For 18 sheets that contain tellurium, the effective electron mass and effective hole mass were calculated with PBEsol, using GPAW, and the results are collected in the following table.

| crystal | electron mass (mₑ) | hole mass (mₑ) |
|---|---|---|
| Al3In3Te2Se4 | 0.24 | 0.26 |
| Al8Te4SeS3 | 0.45 | 0.21 |
| Ga2TeSe | 0.15 | 0.18 |
| BaIn2Te4 | 0.31 | 0.31 |
| PbBi2Te4 | 0.09 | 0.23 |
| Bi2Te3 | 0.09 | 0.35 |
| Al5GaTe2Se4 | 0.46 | 0.25 |
| Al2TeSe | 0.43 | 0.22 |
| Ga8TeSe5S2 | 0.19 | 0.24 |
| Bi3SbTe3Se3 | 0.10 | 0.45 |
| Hg6TeSe2S3 | 0.21 | 0.26 |
| In2TeSe | 0.17 | 0.21 |
| Sc2BiSbTe2Se4 | 0.16 | 0.39 |
| As2Te3 | 1.20 | 0.31 |
| AlCuTe2 | 0.20 | 0.38 |
| GaIn3Te2Se2 | 0.18 | 0.24 |
| Bi2Sb2Te2SeS3 | 0.16 | 0.31 |
| Ga6TeSe2S3 | 0.19 | 0.25 |

The largest effective hole mass in the table is found for Bi3SbTe3Se3, at 0.45 mₑ, and the smallest effective hole mass for Ga2TeSe, at 0.18 mₑ. No clear relation between the effective hole mass and the effective electron mass can be seen in this table. For the 3 crystals that contain antimony, the effective hole mass averages 0.38 mₑ. The remaining crystals average 0.26 mₑ.